### Calculated Young's modulus and Poisson's ratio of crystals that contain tellurium

The table lists the calculated Young's modulus and Poisson's ratio of 10 crystals that contain tellurium. All values were obtained with PET-OMAD-S in UPET 0.3.1.

```
crystal               Young's modulus (GPa)  Poisson's ratio
Mg5TeSe4 (Imm2)                          35             0.37
GaInAg2Te4 (I-4)                         44             0.33
Mg2Zn2CdTe5 (I-4m2)                      41             0.33
Mg2Zn2Te3S (Pm)                          46             0.33
Zn4Te3Se (P3m1)                          62             0.29
Ta2Nb2TeC2S (Pmn2_1)                    290             0.27
GeSn2Te2Se (P3m1)                        53             0.27
TlBiTe2 (R-3m)                           45             0.27
Li2YSbTe3Se (Pm)                         49             0.26
ZnBe3Te4 (P-43m)                         88             0.23
```

Where the Poisson's ratio is higher, the Young's modulus is mostly lower. An exception to this trend is Zn4Te3Se: its Poisson's ratio is higher than that of TlBiTe2 (0.29 vs 0.27), yet its Young's modulus is higher (62 GPa vs 45 GPa). The mean Poisson's ratio amounts to 0.34 for the 3 crystals that contain magnesium and to 0.27 for all other crystals in the table. Of the crystals listed, Mg5TeSe4 has the highest Poisson's ratio (0.37) and ZnBe3Te4 the lowest Poisson's ratio (0.23).